Point defects in crystals that contain zirconium: outward shift of the neighbours, maximum shift of a host atom and defect formation energy

The table below contains 16 point defects in crystals that contain zirconium. For each of them it gives the outward shift of the neighbours, maximum shift of a host atom and defect formation energy, which were calculated with MACE-MPA-0 using MACE 0.3.16.

| crystal | crystal structure | defect | mean outward shift of neighbours (Å) | max. shift of a host atom (Å) | defect formation energy (eV) |
|---|---|---|---|---|---|
| ZrTiPb2O6 | P4mm | O vacancy (next to 1 Ti), cell of 29 atoms | 0.61 | 0.684 | 4.875 |
| ZrHfS4 | – | S vacancy (next to 2 Hf and 1 Zr), sheet, cell of 35 atoms | 0.37 | 0.384 | 2.306 |
| Zr2HfTiN2 | Amm2 | Ti vacancy, cell of 23 atoms | 0.13 | 0.199 | 3.104 |
| ZrHf2Si3N8 | P1 | N vacancy (site 1 of 8), cell of 27 atoms | 0.11 | 0.361 | 2.881 |
| ZrC | rock salt | C vacancy, cell of 31 atoms | 0.10 | 0.097 | 0.910 |
| Zr2Ti2CN3 | R3m | N vacancy (next to 6 Ti), cell of 31 atoms | 0.09 | 0.101 | 2.718 |
| Zr4CN3 | Pmmm | C vacancy, cell of 31 atoms | 0.08 | 0.094 | 1.786 |
| ZrHfO4 | Pmmn | Zr-on-Hf antisite, cell of 48 atoms | 0.03 | 0.033 | 0.590 |
| MgZrCu2C2 | P4/mmm | Cu vacancy, cell of 23 atoms | 0.02 | 0.095 | 1.433 |
| Zr6CN3 | R3 | C-on-N antisite (site 3 of 3), cell of 30 atoms | 0.02 | 0.021 | 1.711 |
| Zr4Al2CO | P-3m1 | Al vacancy, cell of 31 atoms | -0.01 | 0.093 | 2.119 |
| Zr2HfSiO8 | Cmm2 | Hf-on-Zr antisite (site 1 of 2), cell of 24 atoms | -0.02 | 0.030 | -0.596 |
| ZrHfMo4 | F-43m | Mo-on-Hf antisite, cell of 24 atoms | -0.03 | 0.030 | 1.685 |
| ZrNi2 | cubic Laves | Ni-on-Zr antisite, cell of 24 atoms | -0.04 | 0.298 | -1.399 |
| Zr4GeSb7 | Pm | Sb vacancy (site 7 of 7), cell of 23 atoms | -0.07 | 0.269 | 1.045 |
| Ba2ZrSnO6 | I4/m | Zr-on-Ba antisite, cell of 30 atoms | -0.14 | 1.593 | 1.763 |

The highest defect formation energy in the table belongs to the O vacancy in ZrTiPb2O6, at 4.875 eV. The lowest belongs to the Ni-on-Zr antisite in ZrNi2, at -1.399 eV. In most cases, a crystal whose outward shift of the neighbours is larger also has a defect formation energy that is higher, although there are exceptions.

Not every pair follows the trend. The C vacancy in ZrC, whose outward shift of the neighbours is larger than that of the Al vacancy in Zr4Al2CO (0.10 Å versus -0.01 Å), has a defect formation energy of 0.910 eV, which is lower than the 2.119 eV found for the Al vacancy in Zr4Al2CO. Averaged over the 3 crystals that contain titanium, the defect formation energy is 3.566 eV. For the remaining crystals the mean is 1.249 eV.